I ran 8 cobalt vacancies in crystals that contain cobalt through UPET at the PET-MAD-S 1.6 level. The table gives their maximum shift of a host atom and outward shift of the neighbours.

| crystal | crystal structure | defect | max. shift of a host atom (Å) | mean outward shift of neighbours (Å) |
|---|---|---|---|---|
| TiCoSi | P-62m | Co vacancy, cell of 26 atoms | 0.104 | 0.008 |
| LaCo2B2 | I4/mmm | Co vacancy, cell of 24 atoms | 0.068 | -0.004 |
| CoSi | P2_13 | Co vacancy, cell of 31 atoms | 0.100 | -0.032 |
| CoNiSi4 | I4_1/amd | Co vacancy, cell of 23 atoms | 0.096 | -0.067 |
| TaNbCo6 | P-6m2 | Co vacancy (site 2 of 2), cell of 23 atoms | 0.093 | -0.013 |
| Al5Co2 | P6_3/mmc | Co vacancy (12-fold site), cell of 27 atoms | 0.083 | 0.009 |
| Co3NiSi8 | Cmmm | Co vacancy (site 1 of 2), cell of 23 atoms | 0.063 | -0.029 |
| AlCo | CsCl type | Co vacancy, cell of 31 atoms | 0.060 | -0.060 |

The largest outward shift of the neighbours in the table belongs to the Co vacancy in Al5Co2 (0.009 Å). The smallest belongs to the Co vacancy in CoNiSi4 (-0.067 Å). Maximum shift of a host atom and outward shift of the neighbours don't seem related here. Neither one tells you much about the other.